The table holds 10 single layers. It lists their mean nearest-neighbour distance, band gap and work function. The unnamed code was used to compute these with PBE.

| crystal | mean nearest-neighbour distance (Å) | band gap (eV) | work function (eV) |
|---|---|---|---|
| TiTe2 | 2.781 | 0.00 | 4.9 |
| Nb2VMo3S12 | 2.403 | 0.00 | 6.0 |
| TiSe2 | 2.564 | 0.00 | 5.4 |
| HfTeSe | 2.756 | 0.00 | 4.7 |
| Ti4Se7S | 2.523 | 0.00 | 5.4 |
| GeTeSe | 2.674 | 0.00 | 5.1 |
| NbSbS4 | 2.506 | 0.00 | 5.6 |
| Sb2Se2O | 2.527 | 0.00 | 4.6 |
| TaSbS4 | 2.501 | 0.00 | 5.5 |
| TaSnTe4 | 2.838 | 0.00 | 5.0 |

Of all crystals here, TaSnTe4 has the largest mean nearest-neighbour distance. Its value is 2.838 Å. The smallest mean nearest-neighbour distance is that of Nb2VMo3S12, at 2.403 Å. Crystals with a larger mean nearest-neighbour distance mostly have a smaller work function. This is a tendency, not a strict rule. An exception: TaSnTe4 has a mean nearest-neighbour distance of 2.838 Å, above the 2.527 Å of Sb2Se2O. Its work function, 5.0 eV, is larger than the 4.6 eV of Sb2Se2O.